Below you will find 13 crystals that contain scandium, together with their density, formation energy and volume per atom. These numbers were calculated using MACE and MACE-MPA-0. Only the mean atomic mass column was not calculated in this way: it is taken from the formula.

| crystal | structure | density (g/cm³) | mean atomic mass (u) | formation energy (eV/atom) | volume per atom (Å³) |
|---|---|---|---|---|---|
| Ca2ScTaO6 | Amm2 | 4.9 | 40 | −3.223 | 13.5 |
| La6LuSc | Pmm2 | 6.3 | 132 | 0.047 | 34.5 |
| ScFe5 | P6/mmm | 6.6 | 54 | −0.059 | 13.6 |
| ScIn3Cu4O8 | P2/m | 5.7 | 48 | −1.572 | 14.1 |
| Sc6TiAlN8 | Fm-3m | 4.4 | 29 | −1.803 | 10.9 |
| ScAlAg2 | Heusler | 6.6 | 72 | −0.329 | 18.1 |
| ScTiN2 | Pmmn | 4.8 | 30 | −1.876 | 10.4 |
| ScCoSi | Pnma | 5.0 | 44 | −0.838 | 14.6 |
| ScTaGe2O6 | Pmm2 | 5.6 | 47 | −2.324 | 13.9 |
| SrCaScTcO6 | F-43m | 4.7 | 37 | −2.727 | 12.9 |
| Sc2Nb2AlGa3Sb4 | Cm | 6.9 | 83 | −0.294 | 20.0 |
| ScAlN2 | P4/nmm | 4.0 | 25 | −1.491 | 10.3 |
| Cs2ScTa2O8 | P4/mmm | 5.9 | 62 | −2.504 | 17.4 |

There is a tendency here: the larger the volume per atom, the higher the mean atomic mass. It does not hold for every pair. Compared with ScFe5, ScCoSi has the larger volume per atom (14.6 Å³ against 13.6 Å³), yet its mean atomic mass of 44 u is lower than the 54 u of ScFe5.